Here we compare density and volume per atom for 9 crystals of space group Cmmm that contain molybdenum. The values come from calculations with CHGNet 0.3.0, run in the chgnet package. Mean atomic mass needs no calculation. The formula alone gives it.

```
crystal    density (g/cm³)  mean atomic mass (u)  volume per atom (Å³)
WMo                   14.4                139.90                  16.1
TaMo                  13.5                138.45                  17.0
NbMo                   9.2                 94.43                  17.0
TiMo                   7.4                 71.91                  16.1
Re2MoO9                5.6                 51.03                  15.1
W2MoO9                 5.4                 50.64                  15.7
HfTi2MoO8              6.0                 41.51                  11.6
MoTe2O9                4.5                 41.26                  15.2
Cr2MoO9                3.4                 28.66                  14.0
```

Crystals with a larger volume per atom mostly have a higher mean atomic mass as well. The trend is not strict. Not every crystal fits. NbMo has a larger volume per atom than WMo (17.0 Å³ against 16.1 Å³), but a lower mean atomic mass (94.43 u against 139.90 u). A mean volume per atom of 14.3 Å³ holds for the 5 crystals that contain oxygen. The remaining crystals average 16.6 Å³.